This update covers 7 crystals of space group I2_12_12_1 that contain sulfur, with the density, lattice parameter b and lattice parameter a of each calculated with PET-OMat-S in UPET 0.3.1.

| crystal | density (g/cm³) | b (Å) | a (Å) |
|---|---|---|---|
| AlCuTeS | 4.512 | 5.70 | 5.7341 |
| ZnCdSeS | 4.849 | 5.85 | 5.8436 |
| InCuTeS | 5.361 | 5.93 | 5.9270 |
| Cd2SeS | 4.987 | 6.08 | 6.0675 |
| InAuTeS | 6.673 | 6.15 | 6.1896 |
| AlAgTeS | 4.655 | 6.30 | 5.9430 |
| InAgTeS | 5.333 | 6.34 | 6.1479 |

On the whole, the lattice parameter b follows the lattice parameter a upward, although some crystals may not fit the trend. The trend does not hold for Cd2SeS compared with AlAgTeS. With 6.0675 Å against 5.9430 Å, Cd2SeS has the larger lattice parameter a, but its lattice parameter b of 6.08 Å is smaller than that of AlAgTeS, which is 6.30 Å. Here is the lattice parameter b along one group: InCuTeS 5.93 Å, InAgTeS 6.34 Å, InAuTeS 6.15 Å. It neither rises nor falls all the way.